Calculated density, maximum zone-centre phonon frequency without LO shift, minimum optical phonon frequency and lattice parameter c of crystals of the NiAs type that contain antimony

All entries in the table come from PET-OMat-S calculations in UPET and give the density, maximum zone-centre phonon frequency without LO shift, minimum optical phonon frequency and lattice parameter c of 6 crystals of the NiAs type that contain antimony.

```
crystal,density (g/cm³),"max. phonon at Γ, no LO shift (cm⁻¹)",min. optical phonon at Γ (cm⁻¹),c (Å)
TiSb,6.31,236.9,137.39,6.06
CrSb,7.03,247.8,130.84,5.93
TaSb,10.83,168.6,110.88,5.85
PdSb,8.99,180.2,77.78,5.72
MnSb,7.28,227.4,112.95,5.48
NiSb,8.57,254.9,129.30,5.16
```

Of all entries, TaSb has the highest density, at 10.83 g/cm³, and TiSb the lowest density, at 6.31 g/cm³. In most cases, the higher the minimum optical phonon frequency, the lower the density. Compared with PdSb, TaSb has a higher minimum optical phonon frequency (110.88 cm⁻¹ versus 77.78 cm⁻¹) and yet a higher density (10.83 g/cm³ versus 8.99 g/cm³). TaSb and MnSb nearly match in minimum optical phonon frequency (110.88 cm⁻¹, 112.95 cm⁻¹) but not in density (10.83 g/cm³, 7.28 g/cm³).